The table below gives the band gaps of 8 crystals that contain bromine, calculated with revPBE+D3(BJ) in GPAW. The geometries were taken from an earlier relaxation with PBE+D3(BJ). Unlike the other values, the mean atomic mass is fixed by the formula and was not calculated.

| crystal | band gap (eV) | mean atomic mass (u) |
|---|---|---|
| AgSbBr2F2 (P4mm) | 0.0 | 71 |
| AuSbBr2F2 (P4mm) | 0.0 | 86 |
| AgAuBr2 (P3m1) | 0.3 | 116 |
| LiSbBr2F2 (P4mm) | 1.0 | 54 |
| BiSBr (Pnma) | 1.9 | 107 |
| Mg2SnBr6 (C2/m) | 2.8 | 72 |
| CuSbBr2F2 (P4mm) | 0.0 | 64 |
| BeBr2 (Ibam) | 5.6 | 56 |

There is no evident connection here between mean atomic mass and band gap. AgSbBr2F2 and Mg2SnBr6 have nearly the same mean atomic mass (71 u and 72 u) but clearly different band gaps (0.0 eV and 2.8 eV). Of the crystals listed, 4 contain fluorine. Their mean band gap is 0.2 eV, compared with 2.6 eV for the others.